**Calculated lattice parameter a, Poisson's ratio, elastic constant C12 and maximum zone-centre phonon frequency without LO shift of crystals with the rock-salt structure that contain carbon**

In this example we look at 7 crystals with the rock-salt structure that contain carbon. For each of them the table gives the lattice parameter a, Poisson's ratio, elastic constant C12 and maximum zone-centre phonon frequency without LO shift, all calculated with PET-MAD-S 1.6 using UPET 0.3.1.

```
crystal  a (Å)  Poisson's ratio  C12 (GPa)  max. phonon at Γ, no LO shift (cm⁻¹)
SiC       4.03             0.13     156.49                                407.94
HfC       4.64             0.18      82.85                                410.61
ZrC       4.72             0.20      90.10                                395.00
TiC       4.34             0.21     120.84                                468.30
VC        4.14             0.22      83.02                                509.14
TaC       4.46             0.27      73.62                                512.55
NbC       4.50             0.29      71.99                                408.82
```

Of all the crystals listed, NbC has the highest Poisson's ratio (0.29) and SiC the lowest (0.13). In most cases, the crystal with the higher Poisson's ratio of a pair is also the one whose elastic constant C12 is lower, so one property tends to fall as the other rises.

The comparison of TiC with HfC goes against the trend. Although TiC has the higher Poisson's ratio of the two, 0.21 rather than 0.18, its elastic constant C12 is higher: 120.84 GPa against 82.85 GPa. A clean comparison is possible when only one element changes, moving down a group of the periodic table. In the series TiC 0.21, ZrC 0.20, HfC 0.18, the Poisson's ratio falls at every step.